Here are 14 films with (10-10) faces, with their mean nearest-neighbour distance, minimum direct gap and electron affinity as calculated with PBE using GPAW 26.7.0.

```
crystal         crystal structure                    film  mean nearest-neighbour distance (Å)  minimum direct gap (eV)  electron affinity (eV)
Mg3Te2S(10-10)                  –  12 Å, S at the surface                                 2.61                     2.37                    3.36
CaMgS2(10-10)                R-3m                   4.5 Å                                 2.57                     2.26                    2.81
NaSrP(10-10)                P-62m                  20.0 Å                                 2.97                     0.62                    2.07
ZnTe(10-10)              wurtzite                   7.5 Å                                 2.60                     1.74                    3.54
ScAl3O6(10-10)              P-3m1                   5.4 Å                                 1.85                     3.08                    3.35
NaS(10-10)                  P-62m                   4.4 Å                                 2.44                     1.60                    2.43
Zn3Se2O(10-10)                  –  10 Å, O at the surface                                 2.22                     0.92                    4.55
AlP(10-10)               wurtzite                  13.5 Å                                 2.35                     1.94                    3.92
AlN(10-10)               P6_3/mmc                  14.3 Å                                 1.91                     1.76                    2.85
K2TiF6(10-10)               P-3m1                  20.2 Å                                 2.10                     4.79                    2.63
MgTe(10-10)              wurtzite                   8.0 Å                                 2.74                     2.50                    3.33
GaAs(10-10)              wurtzite                   3.5 Å                                 2.46                     1.80                    3.64
ZnPbSeS(10-10)             P6_3mc                  10.2 Å                                 2.52                     1.42                    3.98
Hg2SeS(10-10)              P6_3mc                   7.5 Å                                 2.54                     0.44                    5.04
```

NaSrP(10-10) tops the list for mean nearest-neighbour distance with 2.97 Å, while ScAl3O6(10-10) comes last with 1.85 Å. Whatever connection there may be between mean nearest-neighbour distance and minimum direct gap, it does not show up in these numbers. In mean nearest-neighbour distance, CaMgS2(10-10) and Hg2SeS(10-10) hardly differ (2.57 Å and 2.54 Å), yet the minimum direct gap of CaMgS2(10-10) is 2.26 eV while that of Hg2SeS(10-10) is 0.44 eV.